**Computed density and volume per atom for a set of elemental crystals**

The density and volume per atom in this table belong to 7 elemental crystals and result from calculations with TM in ABACUS.

| crystal | density (g/cm³) | volume per atom (Å³) |
|---|---|---|
| Sn (I4_1/amd) | 7.6 | 26.1 |
| Ag (fcc) | 10.8 | 16.6 |
| Na (bcc) | 1.1 | 34.9 |
| W (bcc) | 19.7 | 15.5 |
| Ge (I4_1/amd) | 6.8 | 17.7 |
| I (Fmmm) | 5.7 | 36.9 |
| Sb (R-3m) | 6.9 | 29.3 |

The volume per atom ranges from 15.5 Å³ for W up to 36.9 Å³ for I. You can see a tendency for the volume per atom to be smaller where the density is higher. Sn does not fit this tendency: its density is higher than that of Ge (7.6 g/cm³ against 6.8 g/cm³), yet its volume per atom is larger, 26.1 Å³ against 17.7 Å³. The mean atomic mass decides the comparison here. It reaches 118.7 u in Sn but only 72.6 u in Ge, so Sn ends up denser even with its larger volume per atom. Ge and Sb have nearly the same density (6.8 g/cm³ and 6.9 g/cm³) but clearly different volumes per atom: 17.7 Å³ and 29.3 Å³.